This record gives calculated density and effective electron mass for 6 crystals that contain zinc. The calculations were run in GPAW 26.7.0 with PBEsol. The mean atomic mass listed was obtained from the formula of each crystal.

```json
[
  {"crystal": "Na2ZnSnO4", "structure": "C2/m", "density (g/cm³)": 5.3, "electron mass (mₑ)": 0.30, "mean atomic mass (u)": 36.76},
  {"crystal": "Zn6TeSeS4", "structure": "R3", "density (g/cm³)": 4.8, "electron mass (mₑ)": 0.15, "mean atomic mass (u)": 60.59},
  {"crystal": "Zn2GeSnO6", "structure": "R3", "density (g/cm³)": 6.7, "electron mass (mₑ)": 0.20, "mean atomic mass (u)": 41.81},
  {"crystal": "KZnP", "structure": "P-6m2", "density (g/cm³)": 3.2, "electron mass (mₑ)": 0.14, "mean atomic mass (u)": 45.15},
  {"crystal": "Zn5PbTe6", "structure": "P3m1", "density (g/cm³)": 6.0, "electron mass (mₑ)": 0.60, "mean atomic mass (u)": 108.31},
  {"crystal": "MgZn4CdO6", "structure": "R3", "density (g/cm³)": 5.5, "electron mass (mₑ)": 0.16, "mean atomic mass (u)": 41.19}
]
```

In most cases, the crystals with the larger effective electron mass also showed the higher density. The trend did not hold for Na2ZnSnO4 compared with Zn2GeSnO6. Although Na2ZnSnO4 had the larger effective electron mass (0.30 mₑ versus 0.20 mₑ), its density (5.3 g/cm³) was lower than that of Zn2GeSnO6 (6.7 g/cm³). The results said nothing about whether all of these crystals could be made. Several were purely hypothetical.